Using PBEsol as implemented in Quantum ESPRESSO, we computed the distance to the site's neighbours and change in volume per atom of 11 point defects in crystals that contain oxygen, and the table shows them side by side.

```
crystal    crystal structure                      defect  mean distance to neighbours (Å)  change in volume (%)
ZrHfO4                  Cmmm  Ti-doped, cell of 24 atoms                            1.989                −2.405
BaTiO3                  Amm2                     8.33% H                            2.114                −1.017
ZnO                 wurtzite   N-doped, cell of 36 atoms                            1.926                −0.058
AgSbO3                 Fd-3m  Au-doped, cell of 40 atoms                            2.545                −0.025
CaZn3O4                 Amm2                     6.25% N                            2.056                 0.527
CrFeO3                   R32  Ti-doped, cell of 40 atoms                            1.983                 0.827
Sr2ZrTiO6               I4/m  Ba-doped, cell of 30 atoms                            2.865                 1.280
Li2SiO3               Cmc2_1  Ge-doped, cell of 36 atoms                            1.767                 1.336
MgZn4O5                  R3m                       20% N                            2.014                 1.709
TiO2                    Pnma                     12.5% F                            2.026                 3.440
SiGeO4                  Cmmm  Sb-doped, cell of 24 atoms                            2.043                 8.574
```

- No other crystal in the table reaches the change in volume per atom of Sb-doped SiGeO4, 8.574 %, and none falls below that of Ti-doped ZrHfO4, −2.405 %.
- As far as this table goes, distance to the site's neighbours and change in volume per atom appear unrelated.
- The distance to the site's neighbours of TiO2 with 12.5% F is 2.026 Å, almost that of Sb-doped SiGeO4, 2.043 Å. Their changes in volume per atom, 3.440 % and 8.574 %, are clearly apart.